Surface energy, work function and density of states near the Fermi level of films with (010) faces

In the following table, 11 films with (010) faces are compared by their surface energy, work function and density of states near the Fermi level. These values come from calculations with PBE in SIESTA 5.4.2.

```
crystal,crystal structure,film,surface energy (J/m²),work function (eV),DOS within 0.2 eV of the Fermi level (states/eV per atom)
TiIrSi2(010),Pmc2_1,4.7 Å,1.589,4.73,0.725
TaNbAsP(010),Imm2,6.8 Å,2.438,4.52,0.638
NiPtRu2(010),C2/m,5.4 Å,2.607,4.44,1.928
PtGe2(010),Pnnm,12.6 Å,1.101,4.44,0.445
AgW2(010),Fmmm,8.9 Å,2.155,4.37,0.693
WSiGe(010),Cmmm,8.1 Å,1.700,4.30,0.467
ScNbSi4(010),Amm2,5.5 Å,1.897,4.11,0.812
Al3Ni(010),Pnma,11.1 Å,1.617,3.68,0.359
Li2Au3Sn(010),C2/m,4.2 Å,0.797,3.64,0.358
Mg2PdPt(010),C2/m,6.0 Å,1.185,3.38,0.380
ZrHfH4(010),C2/m,7.0 Å,1.887,2.16,0.355
```

Of the crystals in the table, NiPtRu2(010) has the highest density of states near the Fermi level, at 1.928 states/eV per atom, and ZrHfH4(010) has the lowest density of states near the Fermi level, at 0.355 states/eV per atom. Crystals with a higher density of states near the Fermi level mostly have a larger work function as well, although this is a tendency and not a strict rule. An exception is ScNbSi4(010): its density of states near the Fermi level is higher than that of PtGe2(010) (0.812 states/eV per atom against 0.445 states/eV per atom), yet its work function is smaller (4.11 eV against 4.44 eV). Likewise, NiPtRu2(010) does not follow the pattern when it is compared with TiIrSi2(010). With 1.928 states/eV per atom for NiPtRu2(010) and 0.725 states/eV per atom for TiIrSi2(010), NiPtRu2(010) has the higher density of states near the Fermi level, but its work function is smaller (4.44 eV against 4.73 eV). Although the density of states near the Fermi level of Al3Ni(010) (0.359 states/eV per atom) is almost equal to that of ZrHfH4(010) (0.355 states/eV per atom), the work function differs clearly: 3.68 eV against 2.16 eV.